**The Young's modulus and Debye temperature of crystals of space group Imm2**

Using Stillinger-Weber in LAMMPS, we calculated the Young's modulus and Debye temperature of 8 crystals of space group Imm2, and the results are collected in the table below.

```
crystal     Young's modulus (GPa)  elastic Debye temperature (K)
ZnCd2S3                      86.8                            315
Zn3TeSeS                     91.1                            303
ZnCd2Se3                     77.2                            260
Cd3TeSeS                     70.3                            242
Zn3Hg2SeS4                   63.0                            234
ZnCd2Te3                     52.2                            194
Hg3TeSeS                     46.2                            159
Hg5Te4S                      40.5                            144
```

ZnCd2S3 has the highest Debye temperature in the table, 315 K, and Hg5Te4S the lowest Debye temperature, 144 K. On the whole, crystals with a higher Debye temperature also have a higher Young's modulus, though the rule is not strict. One pair that breaks the pattern is ZnCd2S3 and Zn3TeSeS. Although ZnCd2S3 has a higher Debye temperature (315 K, compared with 303 K for Zn3TeSeS), its Young's modulus is lower (86.8 GPa, compared with 91.1 GPa).